# Table: band gap and net spin moment per atom of crystals that contain oxygen

For 14 crystals that contain oxygen, we calculated the band gap and net spin moment per atom with LDA+U, using GPAW. The results are collected in the following table. The structures used here come from an earlier relaxation with r2SCAN. The mean atomic mass is taken from the formula of each crystal rather than from the calculations.

| crystal | structure | band gap (eV) | net moment per atom (μB) | mean atomic mass (u) |
|---|---|---|---|---|
| MnO | P4_2/mmc | 0.00 | 2.144 | 35.47 |
| BaCuO2 | Pmma | 0.00 | 0.238 | 58.22 |
| MnCuO2 | I4_122 | 0.00 | 0.998 | 37.62 |
| TiCu3O4 | P2/m | 0.83 | 0.125 | 37.81 |
| Sr2NiSeO6 | I4/m | 0.93 | 0.200 | 40.89 |
| TaFeO4 | Cmmm | 1.18 | 0.833 | 50.13 |
| MgFe4NiO8 | R3m | 1.20 | 1.571 | 31.03 |
| TiVO4 | Pmc2_1 | 1.23 | 0.167 | 27.13 |
| TaFeO4 | P2_1/c | 1.23 | 0.833 | 50.13 |
| NbCrO4 | I-4m2 | 1.39 | 0.500 | 34.82 |
| NbVO4 | P-42_1m | 1.46 | 0.333 | 34.64 |
| Fe2Se3O9 | P6_3/m | 1.62 | 0.714 | 35.19 |
| MgCoO2 | R-3m | 1.85 | 0.750 | 28.81 |
| CdCoC2O6 | R-3 | 2.32 | 0.300 | 29.14 |

MnO has the largest net spin moment per atom of all entries (2.144 μB), while TiCu3O4 has the smallest (0.125 μB). The net spin moment per atom does not follow the band gap in any clear way in this set.